The table below lists the calculated work function, surface energy and mean nearest-neighbour distance of 11 films with (010) faces that contain niobium. All values were obtained with PBE in the unnamed plane-wave code.

<table>
<tr><th>crystal</th><th>crystal structure</th><th>film</th><th>work function (eV)</th><th>surface energy (J/m²)</th><th>mean nearest-neighbour distance (Å)</th></tr>
<tr><td>TaNb3AsP3(010)</td><td>Cm</td><td>6.7 Å</td><td>4.691</td><td>2.46</td><td>2.472</td></tr>
<tr><td>TaNbP2(010)</td><td>Imm2</td><td>5.0 Å</td><td>4.652</td><td>2.71</td><td>2.461</td></tr>
<tr><td>Nb2AsP(010)</td><td>Imm2</td><td>6.9 Å</td><td>4.600</td><td>2.35</td><td>2.515</td></tr>
<tr><td>Nb2W3(010)</td><td>Fmmm</td><td>4.5 Å</td><td>4.527</td><td>2.76</td><td>2.653</td></tr>
<tr><td>NbMo(010)</td><td>Cmmm</td><td>9.1 Å</td><td>4.462</td><td>2.47</td><td>2.721</td></tr>
<tr><td>ZrNb2(010)</td><td>Fmmm</td><td>19.7 Å</td><td>4.272</td><td>1.72</td><td>2.821</td></tr>
<tr><td>Nb3WSi8(010)</td><td>Immm</td><td>12.2 Å</td><td>4.259</td><td>1.92</td><td>2.580</td></tr>
<tr><td>TiNbO4(010)</td><td>Cmmm</td><td>10.2 Å</td><td>4.223</td><td>0.47</td><td>1.946</td></tr>
<tr><td>LiZrNbCu(010)</td><td>Pmm2</td><td>19.5 Å</td><td>3.916</td><td>1.35</td><td>2.620</td></tr>
<tr><td>TaNb2CN2(010)</td><td>Imm2</td><td>6.6 Å</td><td>3.156</td><td>1.50</td><td>2.143</td></tr>
<tr><td>ZrHfNbN3(010)</td><td>Imm2</td><td>4.5 Å</td><td>2.744</td><td>1.35</td><td>2.210</td></tr>
</table>

At the upper end of the work function column stands TaNb3AsP3(010) with 4.691 eV. At the lower end stands ZrHfNbN3(010) with 2.744 eV. The work function and the surface energy tend to rise together: a larger work function usually comes with a higher surface energy. An exception is found in TaNb3AsP3(010) and Nb2W3(010). The work function is 4.691 eV for TaNb3AsP3(010) and 4.527 eV for Nb2W3(010), so TaNb3AsP3(010) has the larger work function, while its surface energy, 2.46 J/m², is lower than that of Nb2W3(010), 2.76 J/m². Crystals that contain phosphorus, of which there are 3, show a mean work function of 4.648 eV, while the other crystals average 3.945 eV. The work function is almost equal for ZrNb2(010) (4.272 eV) and TiNbO4(010) (4.223 eV), whereas the surface energy is 1.72 J/m² for the former and 0.47 J/m² for the latter.